Calculated band gaps of crystals that contain antimony

We calculated the band gaps of 8 crystals that contain antimony at the HSE06 level with VASP. The values are listed in the table below. Structural relaxation had been carried out with PBE+D3(BJ) before the present calculations. The mean atomic mass listed in the table is not a calculated quantity but follows directly from the chemical formula.

| crystal | structure | mean atomic mass (u) | band gap (eV) |
|---|---|---|---|
| B2SbAs3 | P-3m1 | 61.36 | 0.0 |
| AlB5Sb6 | P-6m2 | 67.63 | 0.0 |
| AgSbBr4 | P3m1 | 91.54 | 1.9 |
| SbAsTe2Se | Cm | 106.17 | 0.2 |
| CuBiSbCl | P3m1 | 107.43 | 1.0 |
| BiSbTeSe2 | R-3m | 123.26 | 0.7 |
| BiSb3Te4Se2 | R3m | 124.26 | 0.3 |
| SbI3 | P-31m | 125.62 | 2.3 |

On the whole, the band gap tends to be larger where the mean atomic mass is higher. BiSb3Te4Se2 and AgSbBr4 depart from this trend: BiSb3Te4Se2 has the higher mean atomic mass (124.26 u against 91.54 u), yet its band gap is smaller (0.3 eV against 1.9 eV). A similar mean atomic mass does not imply a similar band gap: BiSb3Te4Se2 and SbI3 have a mean atomic mass of 124.26 u and 125.62 u respectively, whereas their band gaps are 0.3 eV and 2.3 eV.